For 9 crystals that contain oxygen, the table gives the density, volume per atom and band gap. These are calculated values, obtained with LDA in SIESTA. The mean atomic mass in the table is taken from the formula, not from the calculations.

```
crystal,structure,density (g/cm³),mean atomic mass (u),volume per atom (Å³),band gap (eV)
CsBiO3,cubic perovskite,7.9,78,16.3,0.0
Cd3HgO4,Pm-3m,9.7,75,12.9,0.0
Ta2NbWO6,Cm,11.2,73,10.9,0.0
HfSiGePbO8,P-1,7.9,51,10.7,1.0
K2TaNbO6,R3m,6.0,45,12.4,1.7
Nb2VSnO8,Imm2,5.9,40,11.3,0.0
CaRuO3,Cmcm,5.9,38,10.7,0.0
KLiNb2O6,R3,4.6,33,11.8,2.6
CuO2,Cmcm,6.0,32,8.7,0.0
```

The density spans a range from 4.6 g/cm³ for KLiNb2O6 up to 11.2 g/cm³ for Ta2NbWO6, which mark the lowest and highest values in the set. Looking down the table, you will see that a higher density mostly comes with a higher mean atomic mass, although not in every case.

A case that breaks the pattern is CsBiO3. Its mean atomic mass of 78 u is higher than the 73 u of Ta2NbWO6, and yet its density, at 7.9 g/cm³, is lower than the 11.2 g/cm³ of Ta2NbWO6. For CsBiO3 against Ta2NbWO6, the heavier atoms are outweighed by the larger volume per atom: 16.3 Å³ for CsBiO3 and 10.9 Å³ for Ta2NbWO6. Since density is mean atomic mass divided by volume per atom, CsBiO3 is the less dense crystal.